Elastic constant C12, volume per atom and elastic constant C44 of crystals that contain zinc

The table lists the elastic constant C12, volume per atom and elastic constant C44 of 13 crystals that contain zinc, calculated with PET-OMAD-S in UPET.

```
crystal          structure  C12 (GPa)  volume per atom (Å³)  C44 (GPa)
TaZn3           Cu3Au type       89.7                 14.45      89.30
Zn2Hg3Te3Se2           R3m       32.8                 29.59      13.83
LiZnSb        half-Heusler       39.7                 20.79      31.41
NaZn2               P6/mmm       17.1                 17.86      16.03
Hf4ZnSi               I422       78.0                 18.54      72.87
SrZn2Cu3            P6/mmm       52.1                 16.27      38.20
Na2Zn3Te4            P-43m       24.8                 29.58       5.32
MgZn2CdS4              R3m       49.7                 21.38      19.81
VZn2InAs4              I-4       58.4                 23.30      17.89
ZnHgAsBr               R3m       35.9                 26.82       7.82
Zn5CdTe3S3            P3m1       39.7                 24.33      18.81
LaZn3Si2            P6/mmm       58.9                 17.53      21.89
LiZnN         half-Heusler       42.0                  9.53      76.18
```

Broadly, elastic constant C12 and elastic constant C44 rise together, so a higher elastic constant C12 usually means a higher elastic constant C44. Compare VZn2InAs4 and LiZnSb: the elastic constant C12 is 58.4 GPa against 39.7 GPa, so higher for VZn2InAs4, but the elastic constant C44 of VZn2InAs4, 17.89 GPa, is lower than the 31.41 GPa of LiZnSb. Mean elastic constant C12: 32.4 GPa for the 3 crystals that contain tellurium, 52.1 GPa for the rest. TaZn3 has the highest elastic constant C12 in the table, 89.7 GPa, and NaZn2 the lowest, 17.1 GPa.